A survey of crystals that contain phosphorus by calculated mean nearest-neighbour distance, formation energy and density

Calculations with PBEsol in VASP supply the mean nearest-neighbour distance, formation energy and density of the 11 crystals that contain phosphorus gathered in the following table.

\begin{tabular}{lrrrr}
\hline
crystal & structure & mean nearest-neighbour distance (Å) & formation energy (eV/atom) & density (g/cm³) \\
\hline
Sn3P4 & P-43m & 2.544 & 0.058 & 4.7 \\
AlSb3As3P & Pm & 2.623 & -0.004 & 5.8 \\
GaIn6As2P5 & I4mm & 2.642 & -0.019 & 6.1 \\
Ga7SbAs2P4 & Cm & 2.384 & -0.314 & 4.8 \\
Ga3AsP2 & Cc & 2.367 & -0.371 & 4.6 \\
BaHg2P2 & I4/mmm & 2.709 & -0.399 & 8.2 \\
Al5GaAs5P & Cm & 2.428 & -0.434 & 3.8 \\
Sr2BiSb2P & Imma & 2.808 & -0.532 & 5.8 \\
Th2BiPTe2 & P-4m2 & 3.136 & -1.012 & 9.6 \\
Cs4GaPCl12 & R-3m & 2.517 & -1.436 & 3.3 \\
Na3P2NO6 & Imm2 & 1.682 & -1.496 & 2.3 \\
\hline
\end{tabular}

At the top of the range in density stands Th2BiPTe2 with 9.6 g/cm³, while Na3P2NO6, with 2.3 g/cm³, sits at the bottom. Crystals with a larger mean nearest-neighbour distance mostly have a higher density as well. For Cs4GaPCl12, the mean nearest-neighbour distance of 2.517 Å exceeds the 2.384 Å of Ga7SbAs2P4, yet its density is lower, 3.3 g/cm³ against 4.8 g/cm³, contrary to the trend.